The table below lists the longitudinal speed of sound, Poisson's ratio and minimum optical phonon frequency of 9 crystals that contain iron, calculated with MACE-MPA-0 in MACE 0.3.16. The mean atomic mass follows from the formula, so it is not a calculated result.

| crystal | structure | mean atomic mass (u) | longitudinal speed of sound (km/s) | Poisson's ratio | min. optical phonon at Γ (cm⁻¹) |
|---|---|---|---|---|---|
| MnFe4Co3 | Cmm2 | 56.9 | 5.809 | 0.305 | 37 |
| FeCoNi | Imm2 | 57.8 | 5.610 | 0.316 | 145 |
| Mn2FeSb | F-43m | 71.9 | 4.743 | 0.295 | 151 |
| FeCo2Pd | P2_1/m | 70.0 | 4.877 | 0.371 | 90 |
| GaFe2B2 | Cmmm | 40.6 | 6.488 | 0.263 | 132 |
| Hf2FePt3 | R-3m | 166.3 | 4.469 | 0.320 | −43 |
| FeCo2Ni4Pd | P-4m2 | 64.4 | 5.938 | 0.289 | 129 |
| FePd3B4 | Cm | 52.3 | 5.521 | 0.383 | 38 |
| Fe2Co21B6 | Fm-3m | 48.8 | 6.724 | 0.291 | 113 |

At 0.383, the Poisson's ratio of FePd3B4 is the highest listed here. The lowest value, 0.263, is that of GaFe2B2. In general, the longitudinal speed of sound tends to be lower where the Poisson's ratio is higher, though not in every case. For FeCoNi (Poisson's ratio 0.316, longitudinal speed of sound 5.610 km/s) and Mn2FeSb (Poisson's ratio 0.295, longitudinal speed of sound 4.743 km/s), the tendency fails: the higher Poisson's ratio belongs to FeCoNi, yet its longitudinal speed of sound is higher. In the table of phonon frequencies, a negative value stands for an imaginary frequency. It indicates that the structure is not stable in this form.